# Maximum gap near the Fermi level, distance to the site's neighbours and change in volume per atom of point defects in crystals that contain phosphorus

For 7 point defects in crystals that contain phosphorus, the maximum gap near the Fermi level, distance to the site's neighbours and change in volume per atom were calculated with rSCAN using GPAW, and the results are collected in the table below.

| crystal | crystal structure | defect | max. gap near the Fermi level (eV) | mean distance to neighbours (Å) | change in volume (%) |
|---|---|---|---|---|---|
| GaIn5SbP5 | P3m1 | 20% Se | 0.21 | 2.7301 | 5.01 |
| YAlAsP | Pmm2 | 25% Si | 0.26 | 2.3749 | -1.47 |
| Li2ZnCdP2 | P-4m2 | 25% Pb | 0.36 | 2.7737 | 16.50 |
| GaInAsP | P3m1 | Se-doped, cell of 32 atoms | 0.52 | 2.6565 | 0.92 |
| Mg3P2 | Pn-3m | 25% Se | 0.96 | 2.8114 | 2.74 |
| GaP | wurtzite | 25% Cd | 1.09 | 2.5333 | 4.42 |
| AlGa2AsP2 | P3m1 | In-doped, cell of 24 atoms | 1.77 | 2.5344 | 1.88 |

There is no evident trend linking the change in volume per atom to the maximum gap near the Fermi level across these entries. At 1.77 eV, the maximum gap near the Fermi level of In-doped AlGa2AsP2 exceeds that of every other entry, and at 0.21 eV, the maximum gap near the Fermi level of GaIn5SbP5 with 20% Se is below all the rest.